Crystals of space group P2/m that contain carbon: lattice parameter b and volume per atom

Calculated with PBEsol in GPAW 26.7.0, the lattice parameter b and volume per atom of 16 crystals of space group P2/m that contain carbon are collected in the table below.

| crystal | b (Å) | volume per atom (Å³) |
|---|---|---|
| ZrHfCN | 3.24 | 12.1 |
| ZrTa2Mo3C6 | 3.12 | 10.8 |
| CaIn2C2 | 3.49 | 17.6 |
| ZrHf2In3C6 | 3.37 | 13.0 |
| TiTa2VC4 | 3.08 | 10.2 |
| HfTiTa4Nb4C10 | 3.15 | 11.0 |
| HfInC2 | 3.36 | 13.0 |
| ZrTa7C8 | 3.16 | 11.2 |
| CaGa2C2 | 3.27 | 14.8 |
| ZrTiC2 | 2.98 | 11.6 |
| ZrNb2Mo3C6 | 3.12 | 10.8 |
| Hf2VC3 | 3.17 | 11.2 |
| Ge5C | 3.75 | 18.9 |
| CaAl2C2 | 3.17 | 14.5 |
| ZrTa5C6 | 3.17 | 11.2 |
| TaNbC | 3.10 | 13.7 |

Among these crystals, Ge5C has the largest lattice parameter b, at 3.75 Å, while ZrTiC2 has the smallest, at 2.98 Å. In general, a larger volume per atom goes with a larger lattice parameter b in this table. Compare TaNbC and Hf2VC3. Although the volume per atom of TaNbC is larger (13.7 Å³ against 11.2 Å³), its lattice parameter b (3.10 Å) is smaller than the 3.17 Å of Hf2VC3. On average, the lattice parameter b is 3.41 Å for the 3 crystals that contain indium and 3.19 Å for the rest. Down one group of the periodic table, the series CaAl2C2 3.17 Å, CaGa2C2 3.27 Å, CaIn2C2 3.49 Å shows a lattice parameter b that increases at each step.